The table lists 7 films that contain lead with their minimum direct gap, electron affinity and ionisation energy. All values were calculated with rev-vdW-DF2 in VASP 6.6.1. The structures used here come from an earlier relaxation with PBEsol.

```
crystal,crystal structure,film,minimum direct gap (eV),electron affinity (eV),ionisation energy (eV)
Ge2SnPb(100),Pmn2_1,4.4 Å,0.23,4.32,4.55
Pb2TeS(110),P4/mmm,12.6 Å,0.52,4.10,4.62
PbTe(001),rock salt,12.9 Å,1.04,3.69,4.73
WPbO4(001),I4_1/a,9.0 Å,3.20,4.17,7.21
MgPbO3(11-20),R3c,10.8 Å,0.86,6.32,7.17
SnPbSeS(11-20),R3m,6.3 Å,0.64,4.14,4.44
Pb2SeS(11-20),R-3m,4.3 Å,1.74,3.40,4.94
```

- The minimum direct gap and the ionisation energy tend to rise together. Where the minimum direct gap is larger, the ionisation energy is mostly higher too.
- Not every pair follows this. PbTe(001) has a minimum direct gap of 1.04 eV, and MgPbO3(11-20) one of 0.86 eV. The ionisation energy of PbTe(001) is lower, however, at 4.73 eV compared with 7.17 eV.
- The minimum direct gap reaches its maximum for WPbO4(001) and its minimum for Ge2SnPb(100). The two values are 3.20 eV and 0.23 eV.